### Computed work function and surface energy of films that contain titanium

The table lists the work function and surface energy of 9 films that contain titanium, which we calculate with r2SCAN in GPAW.

| crystal | crystal structure | film | work function (eV) | surface energy (J/m²) |
|---|---|---|---|---|
| TiMoC2(10-10) | R-3m | 5.3 Å | 4.2 | 3.208 |
| Ti2Cu(001) | I4/mmm | 10.6 Å | 4.0 | 2.842 |
| TiRu(110) | CsCl type | 17.2 Å | 4.5 | 2.772 |
| TiMo(010) | Cmmm | 11.6 Å | 4.7 | 2.337 |
| TiNbCu2(110) | P4mm | 4.4 Å | 4.2 | 1.980 |
| ZrTiNbN3(110) | I4mm | 8.8 Å | 2.6 | 1.375 |
| Ti2VN3(110) | I4/mmm | 8.3 Å | 3.0 | 1.351 |
| TiH2(111) | fluorite | 15.2 Å | 4.1 | 1.335 |
| TiAu4(110) | I4/m | 4.6 Å | 4.7 | 1.147 |

We find no clear link between the surface energy and the work function in this set. Ti2VN3(110) and TiH2(111) have nearly the same surface energy (1.351 J/m² and 1.335 J/m²) but clearly different values of the work function (3.0 eV and 4.1 eV).